For this part of the report we calculated the volume per atom, formation energy and minimum direct gap of 11 crystals that contain lanthanum using PBE in VASP, and the results are collected in the table.

| crystal | structure | volume per atom (Å³) | formation energy (eV/atom) | minimum direct gap (eV) |
|---|---|---|---|---|
| NaLaTi2O6 | Amm2 | 11.966 | −3.0610 | 2.417 |
| LaScO3 | C2/m | 14.376 | −3.3829 | 3.890 |
| LaTaPb2O6 | Amm2 | 18.574 | −2.2790 | 2.850 |
| La3Ge2N3O4 | I-4m2 | 12.980 | −1.7748 | 0.920 |
| LaY3B4O12 | R32 | 12.910 | −3.1118 | 4.090 |
| La3YO6 | R-3 | 17.655 | −3.5032 | 3.868 |
| LiLaSO | P4/nmm | 17.736 | −2.4945 | 3.174 |
| KSrLaWO6 | F-43m | 15.931 | −2.6365 | 2.580 |
| La2ScAlO6 | R3 | 13.640 | −3.1947 | 4.127 |
| LaYBr3Cl3 | P-6 | 28.096 | −2.1760 | 3.384 |
| BaLiLaHf3O9 | P3m1 | 14.254 | −3.2824 | 3.518 |

The largest volume per atom we found belongs to LaYBr3Cl3, at 28.096 Å³. The smallest belongs to NaLaTi2O6, at 11.966 Å³. Comparing the formation energy with the volume per atom does not show a clear pattern for these crystals. We split the table into the 3 crystals that contain yttrium and the others. The mean volume per atom is 19.554 Å³ for the first group and 14.932 Å³ for the second.